### Crystals that contain boron compared by elastic constant C33, elastic constant C11 and shear modulus

The values of elastic constant C33, elastic constant C11 and shear modulus in this table are calculated, not measured. They come from MACE-MPA-0 runs in MACE for 9 crystals that contain boron.

```json
[
  {"crystal": "CrB2", "structure": "P6_3/mmc", "C33 (GPa)": 682.07, "C11 (GPa)": 597, "shear modulus (GPa)": 215.1},
  {"crystal": "LaB5P", "structure": "P4mm", "C33 (GPa)": 301.35, "C11 (GPa)": 372, "shear modulus (GPa)": 68.3},
  {"crystal": "Hf8B3NO4", "structure": "R-3m", "C33 (GPa)": 284.44, "C11 (GPa)": 280, "shear modulus (GPa)": 84.2},
  {"crystal": "TaMn2B6", "structure": "P6/mmm", "C33 (GPa)": 264.93, "C11 (GPa)": 594, "shear modulus (GPa)": 170.8},
  {"crystal": "CaTaB4C4", "structure": "P4/m", "C33 (GPa)": 214.00, "C11 (GPa)": 585, "shear modulus (GPa)": 72.2},
  {"crystal": "Ga2B2Sb3P", "structure": "R3m", "C33 (GPa)": 126.89, "C11 (GPa)": 108, "shear modulus (GPa)": 30.4},
  {"crystal": "BaSc2B2O7", "structure": "R32", "C33 (GPa)": 122.81, "C11 (GPa)": 113, "shear modulus (GPa)": 18.9},
  {"crystal": "CsMn2B2", "structure": "I4/mmm", "C33 (GPa)": 82.89, "C11 (GPa)": 118, "shear modulus (GPa)": 26.0},
  {"crystal": "BaCu2B2O6", "structure": "I4/mcm", "C33 (GPa)": 40.43, "C11 (GPa)": 193, "shear modulus (GPa)": 22.2}
]
```

The elastic constant C33 is highest for CrB2, with 682.07 GPa. It is lowest for BaCu2B2O6, with 40.43 GPa. In this table, the elastic constant C33 tends to be higher where the shear modulus is higher. TaMn2B6 has a higher shear modulus than LaB5P, at 170.8 GPa against 68.3 GPa. Yet its elastic constant C33 is lower, at 264.93 GPa against 301.35 GPa. Not every crystal here is known to be makeable. Some of them exist only as calculations.